Calculated band gaps are tabulated for 16 crystals that contain germanium. Calculations were done with LDA in Quantum ESPRESSO. Structures were relaxed beforehand with PBEsol, not with the method used here. The mean atomic mass is given by the chemical formula alone and was not calculated.

```
crystal,structure,mean atomic mass (u),band gap (eV)
Si3GeO8,P3m1,24,4.43
Zr2GeO6,C222,39,4.39
Si5GeN8,Pm,23,3.97
Al2SiGeO7,Cm,24,3.65
Si2GeSnO8,Imm2,31,2.58
Ge3N4,Fd-3m,39,2.08
HfSi2Ge2SnN8,P1,44,1.56
SiGe4SnN8,R3m,39,1.45
SiGe,wurtzite,50,0.33
SiGePb2O8,Cmm2,54,0.00
TiGe2,Fddd,64,0.00
Ni2Ge,P6_3/mmc,63,0.00
HfAgGe,I4/mmm,120,0.00
TiPt7Si5Ge3,Pm,111,0.00
CrGe,P2_13,62,0.00
PtIrGe,half-Heusler,153,0.00
```

Where the mean atomic mass is higher, the band gap is usually smaller. The trend is not followed by Zr2GeO6 and Al2SiGeO7. The mean atomic mass of Zr2GeO6 is higher (39 u, against 24 u for Al2SiGeO7), while the band gap of Zr2GeO6, at 4.39 eV, is larger than the 3.65 eV of Al2SiGeO7. A mean band gap of 3.01 eV is found for the 5 crystals that contain oxygen, against 0.85 eV for the rest.